For 12 crystals of two elements, the volume per atom and density were calculated with revPBE+D3, using VASP. The results are given in the table below. The mean atomic mass is taken from the formula of each crystal and was not calculated.

| crystal | structure | mean atomic mass (u) | volume per atom (Å³) | density (g/cm³) |
|---|---|---|---|---|
| PbSe | rock salt | 143.09 | 29.9 | 8.0 |
| MgO2 | Pa-3 | 18.77 | 9.8 | 3.2 |
| Cu2O | Pn-3m | 47.70 | 13.3 | 6.0 |
| GaSb | zinc blende | 95.74 | 29.4 | 5.4 |
| InTe | rock salt | 121.21 | 30.7 | 6.5 |
| CdO | rock salt | 64.20 | 13.9 | 7.7 |
| NbB2 | P6/mmm | 38.18 | 9.0 | 7.0 |
| Al2O3 | R-3 | 20.39 | 9.0 | 3.8 |
| GaAs | zinc blende | 72.32 | 23.2 | 5.2 |
| BeTe | zinc blende | 68.31 | 22.3 | 5.1 |
| GaF | zinc blende | 44.36 | 25.1 | 2.9 |
| EuS | rock salt | 92.01 | 24.4 | 6.3 |

In most cases, a larger volume per atom goes together with a higher mean atomic mass. Compare GaF and BeTe: the volume per atom is larger for GaF (25.1 Å³ as opposed to 22.3 Å³), yet the mean atomic mass of GaF is lower, at 44.36 u against 68.31 u. The 4 crystals that contain oxygen have a mean volume per atom of 11.5 Å³. For the others, the mean is 24.2 Å³.